Volume per atom, minimum direct gap and density of crystals of space group C2/c that contain oxygen from calculation

The table below collects the calculated volume per atom, minimum direct gap and density of 13 crystals of space group C2/c that contain oxygen, obtained with PBEsol in Quantum ESPRESSO. Only the mean atomic mass was not calculated, since it follows directly from the formula.

| crystal | volume per atom (Å³) | minimum direct gap (eV) | density (g/cm³) | mean atomic mass (u) |
|---|---|---|---|---|
| Al2O3 | 11.704 | 4.58 | 2.893 | 20.4 |
| NaMgBO3 | 10.004 | 3.69 | 2.935 | 17.7 |
| Al2Ge2O7 | 11.573 | 3.54 | 4.060 | 28.3 |
| Li2ZrO3 | 10.000 | 3.91 | 4.237 | 25.5 |
| KSbO2 | 18.373 | 1.84 | 4.358 | 48.2 |
| CdSe2O5 | 14.988 | 3.30 | 4.852 | 43.8 |
| YNbO4 | 12.084 | 3.74 | 5.630 | 41.0 |
| Cu2GeO2 | 12.299 | 1.31 | 6.257 | 46.3 |
| Li2HfO3 | 9.768 | 4.45 | 6.810 | 40.1 |
| Li2PbO3 | 10.667 | 1.27 | 6.981 | 44.8 |
| Zr3HfO8 | 11.041 | 4.14 | 7.271 | 48.3 |
| ScCuW2O8 | 11.236 | 1.00 | 7.441 | 50.3 |
| Ta2O5 | 11.955 | 3.35 | 8.769 | 63.1 |

At the top of the range in density stands Ta2O5 with 8.769 g/cm³, while Al2O3, with 2.893 g/cm³, sits at the bottom. A higher density is, for the most part, accompanied by a higher mean atomic mass. For Li2HfO3, the density of 6.810 g/cm³ exceeds the 4.358 g/cm³ of KSbO2, yet its mean atomic mass is lower, 40.1 u against 48.2 u, contrary to the trend. KSbO2 is the less dense of the two despite its heavier atoms, because they take up more room (a volume per atom of 18.373 Å³ against 9.768 Å³ for Li2HfO3).